## Minimum direct gap and effective hole mass of crystals of four elements

The following table holds calculated values. It gives the minimum direct gap and effective hole mass for 9 crystals of four elements. The calculations used BLYP+D3 in SIESTA. The column for mean atomic mass needs no calculation. It is taken from the chemical formula.

| crystal | minimum direct gap (eV) | hole mass (mₑ) | mean atomic mass (u) |
|---|---|---|---|
| Mg2Zn2SeS3 (P3m1) | 2.18 | 0.63 | 44.32 |
| Al2GaAsP2 (I-4m2) | 1.75 | 0.25 | 43.43 |
| NaLaMg4P4 (P2/m) | 1.04 | 0.37 | 38.30 |
| NaLaMg4As4 (P2/m) | 1.01 | 0.30 | 55.88 |
| NaLaMg4Bi4 (P2/m) | 0.56 | 0.18 | 109.50 |
| AlInCu2Te4 (I-4) | 0.52 | 0.16 | 97.41 |
| Rb2Au2I3Cl3 (Fmm2) | 0.34 | 0.16 | 105.19 |
| Al2GaSb2As (I-4m2) | 0.32 | 0.08 | 73.69 |
| K2Au2I3Cl3 (Fmm2) | 0.32 | 0.15 | 95.92 |

Where the minimum direct gap is larger, the effective hole mass is usually larger too. Al2GaAsP2 and NaLaMg4P4 form an exception. Al2GaAsP2 has the larger minimum direct gap of the two, with 1.75 eV against 1.04 eV. Its effective hole mass, however, is smaller, with 0.25 mₑ against 0.37 mₑ. The largest effective hole mass belongs to Mg2Zn2SeS3. The smallest effective hole mass belongs to Al2GaSb2As. 4 crystals in the table contain magnesium. Their mean effective hole mass is 0.37 mₑ. The mean for the other crystals is 0.16 mₑ.